## Computed minimum direct gaps across crystals of three elements

Calculated minimum direct gaps for 18 crystals of three elements (PBE, FLEUR). These calculations use geometries relaxed earlier with PBEsol. The mean atomic mass needs no calculation beyond the formula.

```
crystal	mean atomic mass (u)	minimum direct gap (eV)
LaLuO3 (P3m1)	72.38	4.4
LuAlO3 (R-3c)	49.99	5.2
CuSbS2 (P3m1)	62.36	0.4
AlCoO3 (R-3)	26.78	1.3
ZrSiO4 (Cmmm)	30.55	1.5
Zr3Hf2O10 (C2/m)	52.71	3.7
GeSnO4 (Pmn2_1)	42.56	1.1
Al3InN4 (Pm-3m)	31.47	3.3
TiSiC2 (P6_3mc)	24.99	1.0
ZrPtGe (half-Heusler)	119.64	1.9
ScTaO4 (I-4m2)	48.32	3.1
Ag2PbS2 (P-3m1)	97.41	0.4
La4Ti3O12 (R-3)	46.91	3.0
YGaN2 (P-4m2)	46.66	1.8
HfTiO4 (I-4m2)	48.39	2.5
ZrSiO4 (R-3m)	30.55	1.6
Be4SeS3 (P-43m)	26.40	2.6
Zr3HfO8 (P-42m)	48.35	4.2
```

Mean minimum direct gap: 1.1 eV for the 3 crystals that contain sulfur, 2.6 eV for the rest. Plotted against the mean atomic mass, the minimum direct gap would show no clear pattern for these entries.